Mean nearest-neighbour distance, formation energy and effective hole mass of crystals of space group P3m1

The table below lists mean nearest-neighbour distance, formation energy and effective hole mass for 14 crystals of space group P3m1, calculated with r2SCAN in VASP 6.6.1.

```
crystal      mean nearest-neighbour distance (Å)  formation energy (eV/atom)  hole mass (mₑ)
Ba3SrTaNbO9                                 2.18                      -3.268             1.9
HfSi3O8                                     1.63                      -3.117             1.6
ScAl2GaN4                                   1.93                      -1.419             0.7
Sc5In3N8                                    2.16                      -1.296             0.3
Li4Se3S                                     2.52                      -1.042             0.8
Zn2BeSeS2                                   2.24                      -0.944             0.4
LuMgCuAs2                                   2.58                      -0.932             0.2
Mg2Hg2SeS3                                  2.51                      -0.871             0.3
Cd4Pb2Se3S3                                 2.64                      -0.639             0.9
MgZn2BeTe4                                  2.60                      -0.615             0.4
KNa5Sb2                                     3.16                      -0.563             0.7
BePb2SeS2                                   2.49                      -0.560             0.6
Pb2SbBr                                     3.09                      -0.448             0.8
AlIn5As2P4                                  2.52                      -0.407             0.2
```

Of all entries, AlIn5As2P4 has the highest formation energy (-0.407 eV/atom) and Ba3SrTaNbO9 the lowest (-3.268 eV/atom). The data show that a larger mean nearest-neighbour distance is usually found alongside a higher formation energy. Against the tendency, BePb2SeS2 shows a higher formation energy than LuMgCuAs2 (-0.560 eV/atom against -0.932 eV/atom) together with a smaller mean nearest-neighbour distance (2.49 Å against 2.58 Å). KNa5Sb2 and BePb2SeS2 have nearly the same formation energy (-0.563 eV/atom and -0.560 eV/atom) but clearly different values of mean nearest-neighbour distance (3.16 Å and 2.49 Å).